## Computed values of band gaps for crystals of space group P3m1 that contain oxygen

I used VASP with r2SCAN+rVV10 to calculate the band gaps of 8 crystals of space group P3m1 that contain oxygen. The table collects the results. For the structures I relied on a prior relaxation with PBEsol. I did not calculate the mean atomic mass. It follows directly from the formula of each crystal.

```
crystal    band gap (eV)  mean atomic mass (u)
MgCuO2               0.0                 29.96
ZnHgSeO              0.0                 90.23
SiGeSn4O8            1.4                 50.25
Zn4SiGeO8            2.5                 35.02
La2YAlO6             3.3                 48.97
GdScO3               3.9                 50.04
La2YScO6             4.0                 50.77
Mg4SiGeO8            4.6                 23.28
```

Knowing the mean atomic mass of a crystal in this table tells little about its band gap. I would point to SiGeSn4O8 and GdScO3, whose mean atomic mass is 50.25 u and 50.04 u, nearly the same, while the band gap is 1.4 eV for SiGeSn4O8 and 3.9 eV for GdScO3.

Calculations of this kind do not show whether all of these crystals can be made, and some of them exist only on paper.